# Crystals that contain zinc, with calculated mean nearest-neighbour distance and density

Listed below are 13 crystals that contain zinc together with their mean nearest-neighbour distance and density. The values come from SevenNet-l3i5 calculations performed in SevenNet 0.13.0. Of the quantities listed, the mean atomic mass is the one determined by the formula and not by the calculations.

| crystal | structure | mean nearest-neighbour distance (Å) | mean atomic mass (u) | density (g/cm³) |
|---|---|---|---|---|
| MgZnCd3O5 | Cm | 2.066 | 50.69 | 5.6 |
| MgZnS2 | P-4m2 | 2.395 | 38.45 | 2.9 |
| Zn2TeS | R3m | 2.448 | 72.60 | 4.8 |
| MgZn3Te4 | I-42m | 2.699 | 91.36 | 4.9 |
| MgZn4Se5 | R3m | 2.492 | 68.07 | 4.7 |
| ZnGeAsP | P-4 | 2.408 | 60.98 | 4.6 |
| Cu2ZnSnSe4 | I-42m | 2.463 | 78.38 | 5.4 |
| Zn4SnO5 | I-4 | 2.047 | 46.02 | 5.6 |
| Zn8Se5S3 | R3m | 2.416 | 63.38 | 4.7 |
| Mg2Zn2Si4P3N5 | P1 | 1.942 | 28.42 | 3.4 |
| Sr2ZnBi2 | Ibam | 3.031 | 131.72 | 6.3 |
| Zn3In2O6 | R3m | 2.029 | 47.43 | 5.9 |
| ZnCd4SeS4 | Cm | 2.502 | 72.22 | 4.7 |

The largest mean nearest-neighbour distance in the table belongs to Sr2ZnBi2 (3.031 Å), and the smallest to Mg2Zn2Si4P3N5 (1.942 Å). In general, the mean atomic mass rises with the mean nearest-neighbour distance, though not in every case. One departure concerns MgZnS2 and Zn3In2O6. The mean nearest-neighbour distance is 2.395 Å for MgZnS2 and 2.029 Å for Zn3In2O6, while the mean atomic mass is 38.45 u and 47.43 u respectively, so the mean atomic mass of MgZnS2 is lower despite the larger mean nearest-neighbour distance. Likewise, MgZn4Se5 has a larger mean nearest-neighbour distance than Zn2TeS (2.492 Å and 2.448 Å, respectively), but a lower mean atomic mass (68.07 u and 72.60 u).